Crystals that contain magnesium, calculated density, transverse speed of sound and isotopically pure lattice thermal conductivity at 300 K

UPET calculations with PET-OMAD-S gave the density, transverse speed of sound and isotopically pure lattice thermal conductivity at 300 K of the 8 crystals that contain magnesium set out in the table.

| crystal | structure | density (g/cm³) | transverse speed of sound (km/s) | lattice thermal conductivity at 300 K, single isotopes (W/(m K)) |
|---|---|---|---|---|
| MgHg2S3 | I-4m2 | 5.9 | 1.6 | 1.29 |
| MgCd2S3 | P3m1 | 4.0 | 2.0 | 9.56 |
| Mg2CdSeS2 | Cmc2_1 | 3.5 | 2.1 | 5.17 |
| MgZn2O3 | P3m1 | 4.7 | 3.0 | 35.31 |
| MgZnO2 | R-3m | 5.3 | 4.1 | 10.18 |
| Mg3ZnGe2O8 | R-3m | 4.8 | 4.4 | 16.66 |
| MgGeN2 | R-3m | 5.5 | 5.3 | 21.23 |
| CaMg3O4 | Pm-3m | 3.5 | 5.6 | 13.07 |

By and large, the isotopically pure lattice thermal conductivity at 300 K rises with the transverse speed of sound. Crystals whose transverse speed of sound is higher tend to have an isotopically pure lattice thermal conductivity at 300 K that is higher. CaMg3O4 goes against this: its transverse speed of sound is higher than that of MgZn2O3 (5.6 km/s against 3.0 km/s), yet its isotopically pure lattice thermal conductivity at 300 K is lower (13.07 W/(m K) against 35.31 W/(m K)). Taking only the 3 crystals that contain sulfur gives a mean transverse speed of sound of 1.9 km/s. The rest of the table gives 4.5 km/s.